The mean nearest-neighbour distance and density shown below were computed for 17 crystals that contain nitrogen using r2SCAN+rVV10+SOC in the unnamed plane-wave code. Note that the mean atomic mass is determined by the composition, not by the calculations.

<table>
<tr><th>crystal</th><th>mean atomic mass (u)</th><th>mean nearest-neighbour distance (Å)</th><th>density (g/cm³)</th></tr>
<tr><td>TaMoN (P4/nmm)</td><td>97</td><td>2.162</td><td>12.8</td></tr>
<tr><td>Hf3C2N (I4/mmm)</td><td>96</td><td>2.284</td><td>13.1</td></tr>
<tr><td>ZrTaN (P4/nmm)</td><td>95</td><td>2.146</td><td>11.0</td></tr>
<tr><td>In3As2N (Cmc2_1)</td><td>85</td><td>2.327</td><td>6.1</td></tr>
<tr><td>Ta2NbN3 (Amm2)</td><td>83</td><td>2.214</td><td>12.8</td></tr>
<tr><td>TiTaN (P4/nmm)</td><td>81</td><td>2.097</td><td>10.7</td></tr>
<tr><td>TaNbN2 (P-6)</td><td>75</td><td>2.074</td><td>11.0</td></tr>
<tr><td>LaIn2N3 (P-3m1)</td><td>68</td><td>2.408</td><td>7.9</td></tr>
<tr><td>InN (wurtzite)</td><td>64</td><td>2.155</td><td>6.9</td></tr>
<tr><td>AlWN2 (P3m1)</td><td>60</td><td>1.891</td><td>9.0</td></tr>
<tr><td>Zr3C2N (I4/mmm)</td><td>52</td><td>2.321</td><td>6.8</td></tr>
<tr><td>YSc2In2N5 (Imm2)</td><td>48</td><td>2.281</td><td>6.4</td></tr>
<tr><td>LaSc2N3 (P-3m1)</td><td>45</td><td>2.345</td><td>5.6</td></tr>
<tr><td>YSc2Ga2N5 (Imm2)</td><td>39</td><td>2.174</td><td>5.7</td></tr>
<tr><td>AlGa2N3 (Imm2)</td><td>35</td><td>1.904</td><td>5.3</td></tr>
<tr><td>YSc2Al2N5 (Imm2)</td><td>30</td><td>2.134</td><td>4.6</td></tr>
<tr><td>Ti3C2N (I4/mmm)</td><td>30</td><td>2.134</td><td>5.1</td></tr>
</table>

At one end of the range stands LaIn2N3, with a mean nearest-neighbour distance of 2.408 Å, and at the other AlWN2, with 1.891 Å. For these crystals, the mean atomic mass and the mean nearest-neighbour distance appear to vary independently of one another.